# Films with (311) faces: surface energy and work function

This file holds surface energy and work function for 12 films with (311) faces. The values come from PBEsol calculations run in GPAW.

```
crystal     crystal structure    film  surface energy (J/m²)  work function (eV)
Pt(311)                   fcc   3.5 Å                    2.2                 5.5
CoSi2(311)           fluorite   8.0 Å                    2.3                 5.0
Rh(311)                   fcc   8.0 Å                    2.9                 4.9
Ni(311)                   fcc  11.5 Å                    2.7                 4.8
AuGe2(311)           fluorite   3.7 Å                    0.8                 4.8
Co(311)                   fcc  10.4 Å                    3.0                 4.6
Cu(311)                   fcc   9.7 Å                    1.9                 4.6
NiCu2(311)           fluorite  11.4 Å                    1.8                 4.5
Mo(311)                   bcc   3.8 Å                    3.3                 4.3
Al(311)                   fcc   6.1 Å                    1.1                 4.2
Ta(311)                   bcc   4.5 Å                    3.0                 3.9
Nb(311)                   bcc   5.0 Å                    2.7                 3.7
```

The surface energy does not follow the work function in any clear way in these data. Among these crystals, the work function of Pt(311) is largest, at 5.5 eV. The work function of Nb(311) is smallest, at 3.7 eV.